### Band gap and volume per atom of crystals that contain chlorine

Using PBE+D3(BJ) as implemented in GPAW, the band gap and volume per atom of 9 crystals that contain chlorine were calculated. The results are shown below.

<table>
<tr><th>crystal</th><th>band gap (eV)</th><th>volume per atom (Å³)</th></tr>
<tr><td>TiCl4 (P2/c)</td><td>2.39</td><td>24.597</td></tr>
<tr><td>TiCdCl2O2 (Pmm2)</td><td>2.14</td><td>18.085</td></tr>
<tr><td>Nb2BiSbCl16 (C2)</td><td>1.54</td><td>28.529</td></tr>
<tr><td>Hf2Ti2Br3N4Cl (Pm)</td><td>1.13</td><td>19.205</td></tr>
<tr><td>ScCuBr2Cl2 (Cm)</td><td>0.67</td><td>24.550</td></tr>
<tr><td>CuAsCl4 (C2/m)</td><td>0.30</td><td>22.797</td></tr>
<tr><td>AgSbI2Cl2 (P3m1)</td><td>0.00</td><td>28.844</td></tr>
<tr><td>ZrCl (zinc blende)</td><td>0.00</td><td>23.149</td></tr>
<tr><td>WMoP2Cl2 (P-6m2)</td><td>0.00</td><td>17.017</td></tr>
</table>

Of all entries, WMoP2Cl2 has the smallest volume per atom at 17.017 Å³, and AgSbI2Cl2 the largest at 28.844 Å³. No clear connection between the volume per atom and the band gap can be seen among these crystals. TiCl4 and ScCuBr2Cl2 have nearly the same volume per atom, 24.597 Å³ and 24.550 Å³, but clearly different band gaps, 2.39 eV and 0.67 eV.